For this exercise I calculated the Poisson's ratio, longitudinal speed of sound and Young's modulus of 15 elemental crystals with PET-MAD-S 1.6, running UPET, and collected the results in the table below.

```json
[
  {"crystal": "C", "structure": "diamond", "Poisson's ratio": 0.0765, "longitudinal speed of sound (km/s)": 17.314, "Young's modulus (GPa)": 1050},
  {"crystal": "C", "structure": "P6_3/mmc", "Poisson's ratio": 0.0638, "longitudinal speed of sound (km/s)": 17.324, "Young's modulus (GPa)": 1050},
  {"crystal": "Ru", "structure": "hcp", "Poisson's ratio": 0.2560, "longitudinal speed of sound (km/s)": 6.136, "Young's modulus (GPa)": 385},
  {"crystal": "Hf", "structure": "hcp", "Poisson's ratio": 0.2481, "longitudinal speed of sound (km/s)": 3.331, "Young's modulus (GPa)": 122},
  {"crystal": "Cu", "structure": "fcc", "Poisson's ratio": 0.3492, "longitudinal speed of sound (km/s)": 4.554, "Young's modulus (GPa)": 119},
  {"crystal": "Ge", "structure": "P4_32_12", "Poisson's ratio": 0.2003, "longitudinal speed of sound (km/s)": 4.412, "Young's modulus (GPa)": 101},
  {"crystal": "Al", "structure": "P6_3/mmc", "Poisson's ratio": 0.3358, "longitudinal speed of sound (km/s)": 6.769, "Young's modulus (GPa)": 85},
  {"crystal": "Ag", "structure": "P6_3/mmc", "Poisson's ratio": 0.3364, "longitudinal speed of sound (km/s)": 3.487, "Young's modulus (GPa)": 82},
  {"crystal": "Ti", "structure": "hcp", "Poisson's ratio": 0.3665, "longitudinal speed of sound (km/s)": 5.462, "Young's modulus (GPa)": 78},
  {"crystal": "Sb", "structure": "Pm-3m", "Poisson's ratio": 0.2898, "longitudinal speed of sound (km/s)": 3.553, "Young's modulus (GPa)": 67},
  {"crystal": "Sb", "structure": "R-3m", "Poisson's ratio": 0.2370, "longitudinal speed of sound (km/s)": 3.138, "Young's modulus (GPa)": 54},
  {"crystal": "Mg", "structure": "hcp", "Poisson's ratio": 0.2687, "longitudinal speed of sound (km/s)": 6.062, "Young's modulus (GPa)": 52},
  {"crystal": "Sn", "structure": "diamond", "Poisson's ratio": 0.2851, "longitudinal speed of sound (km/s)": 3.388, "Young's modulus (GPa)": 49},
  {"crystal": "Sb", "structure": "bcc", "Poisson's ratio": 0.3790, "longitudinal speed of sound (km/s)": 3.208, "Young's modulus (GPa)": 42},
  {"crystal": "Te", "structure": "P4/mmm", "Poisson's ratio": 0.4123, "longitudinal speed of sound (km/s)": 3.018, "Young's modulus (GPa)": 25}
]
```

Crystals with a higher Young's modulus mostly have a higher longitudinal speed of sound as well. Among the exceptions I count Hf and Mg. Here the crystal with the higher Young's modulus, Hf (122 GPa against 52 GPa), has the lower longitudinal speed of sound (3.331 km/s against 6.062 km/s).